**Calculated band gap and effective electron mass of crystals that contain antimony**

We look at the band gap and effective electron mass of 6 crystals that contain antimony. The numbers are calculated, not measured. The method is SCAN, and the program is GPAW 26.7.0. The crystal structures were relaxed beforehand with PBE. Unlike the other columns, the mean atomic mass is not computed. It is taken from the formula.

| crystal | structure | mean atomic mass (u) | band gap (eV) | electron mass (mₑ) |
|---|---|---|---|---|
| Ga10SbAsP8 | Pm | 57 | 0.6 | 0.10 |
| AlGa2SbP2 | I-4m2 | 58 | 0.7 | 0.10 |
| Al2Ga4Sb3P3 | Cm | 66 | 0.3 | 0.09 |
| SrMg2Sb2 | P-3m1 | 76 | 1.3 | 0.31 |
| Al2Ga4Sb2AsP3 | Cm | 62 | 0.6 | 0.08 |
| Al3SbAsP | P3m1 | 51 | 0.8 | 0.34 |

Crystals with a larger effective electron mass mostly have a larger band gap as well. This is a tendency, not a strict rule. An exception appears with Al2Ga4Sb3P3 and Al2Ga4Sb2AsP3. Of the two, Al2Ga4Sb3P3 has the larger effective electron mass: 0.09 mₑ versus 0.08 mₑ. Its band gap, however, is smaller: 0.3 eV versus 0.6 eV. Of all crystals in the table, Al3SbAsP has the largest effective electron mass, at 0.34 mₑ. The smallest effective electron mass belongs to Al2Ga4Sb2AsP3, at 0.08 mₑ.